# A comparison of lattice parameter a and Debye temperature in crystals of space group Imma

For this report, 6 crystals of space group Imma were studied. Their lattice parameter a and Debye temperature, as calculated with SevenNet-l3i5+D3(BJ) in SevenNet 0.13.0, are shown in the table.

| crystal | a (Å) | elastic Debye temperature (K) |
|---|---|---|
| YAlO3 | 5.2163 | 629.2 |
| AlInO3 | 5.2663 | 618.5 |
| BaSrCl2F2 | 6.0268 | 254.4 |
| ScInN2 | 6.5093 | 555.7 |
| Y2HfTiO7 | 7.2848 | 552.6 |
| GeSnBi2O7 | 7.3870 | 407.5 |

The lattice parameter a ranges from 5.2163 Å for YAlO3 up to 7.3870 Å for GeSnBi2O7. Crystals with a higher Debye temperature mostly have a smaller lattice parameter a, although this is a tendency and not a strict rule. Y2HfTiO7 departs from this tendency: its Debye temperature is higher than that of BaSrCl2F2 (552.6 K against 254.4 K), yet its lattice parameter a is larger (7.2848 Å against 6.0268 Å). Calculations like these do not show whether all of these crystals can actually be made, and some of them exist only on paper.